## Computed values of Young's modulus and elastic constant C44 in crystals that contain niobium

The workflow computed Young's modulus and elastic constant C44 for 13 crystals that contain niobium. It used PET-OMAD-S as the method and UPET as the program. The results are collected in the following table.

| crystal | structure | Young's modulus (GPa) | C44 (GPa) |
|---|---|---|---|
| Nb2Ge2SnC | I-4m2 | 54.99 | 29.8 |
| TaNb | P4/nmm | 63.82 | 19.6 |
| Zr2Nb4C3 | P-3m1 | 151.99 | 31.7 |
| Nb3Sb | Pm-3n | 213.29 | 72.5 |
| LiNbO2 | P6_3/mmc | 259.11 | 62.5 |
| TaNbRu6 | P4/mmm | 318.79 | 161.6 |
| HfNb2CN2 | P3m1 | 361.73 | 181.1 |
| Zr2NbCN2 | P3m1 | 365.60 | 184.5 |
| Ta2NbC3 | P-3m1 | 378.17 | 195.8 |
| TaNb2VC4 | I-4m2 | 383.99 | 114.6 |
| ZrNb3Mo2N6 | P3m1 | 462.09 | 216.9 |
| Hf3NbB8 | P6/mmm | 473.82 | 228.5 |
| NbMoN2 | P6_3/mmc | 518.91 | 232.4 |

For NbMoN2, the Young's modulus is 518.91 GPa. No other crystal in the table reaches this value. At the other end, Nb2Ge2SnC has the lowest Young's modulus, 54.99 GPa. In this table, a higher Young's modulus tends to go with a higher elastic constant C44. The tendency has exceptions. Compare TaNb2VC4 with HfNb2CN2. The Young's modulus is 383.99 GPa for TaNb2VC4 and 361.73 GPa for HfNb2CN2, so it is higher for TaNb2VC4. The elastic constant C44 is 114.6 GPa for TaNb2VC4 and 181.1 GPa for HfNb2CN2, which is lower for TaNb2VC4. Averaged over the 4 crystals that contain nitrogen, the Young's modulus is 427.08 GPa. Averaged over the others, it is 255.33 GPa.